For 13 crystals of space group C2/m that contain tungsten, the density, formation energy and volume per atom listed here were calculated with PET-OMat-S, using UPET. Mean atomic masses are taken from the formula rather than from the calculations.

| crystal | density (g/cm³) | formation energy (eV/atom) | volume per atom (Å³) | mean atomic mass (u) |
|---|---|---|---|---|
| TiWSn6 | 8.60 | 0.34 | 22.8 | 118 |
| WAs2 | 10.64 | -0.06 | 17.4 | 111 |
| Nb2W3Mo2 | 13.30 | -0.05 | 16.6 | 133 |
| NbW4 | 16.65 | -0.04 | 16.5 | 166 |
| W4Mo | 17.15 | -0.01 | 16.1 | 166 |
| Al2W3 | 12.84 | 0.01 | 15.7 | 121 |
| WMoSi2Ge2 | 9.20 | -0.19 | 14.5 | 80 |
| TaW3Si8 | 9.50 | -0.35 | 13.9 | 80 |
| WMoSi4 | 7.96 | -0.41 | 13.6 | 65 |
| VW3Si8 | 8.48 | -0.36 | 13.5 | 69 |
| TiNi4W | 10.45 | -0.25 | 12.3 | 78 |
| ZrW5N6 | 13.60 | -0.23 | 11.1 | 91 |
| WMo7N8 | 9.93 | -0.45 | 10.1 | 60 |

As a rule, the formation energy tends to be higher where the volume per atom is larger. Against this tendency, WAs2 has a larger volume per atom than Al2W3 (17.4 Å³ against 15.7 Å³) but a lower formation energy (-0.06 eV/atom against 0.01 eV/atom). A further exception is found for WMoSi4 and ZrW5N6. WMoSi4 has the larger volume per atom (13.6 Å³ against 11.1 Å³), yet its formation energy of -0.41 eV/atom is lower than the -0.23 eV/atom of ZrW5N6. Between WMo7N8 and TiWSn6 lies the full spread in volume per atom, from 10.1 Å³ to 22.8 Å³.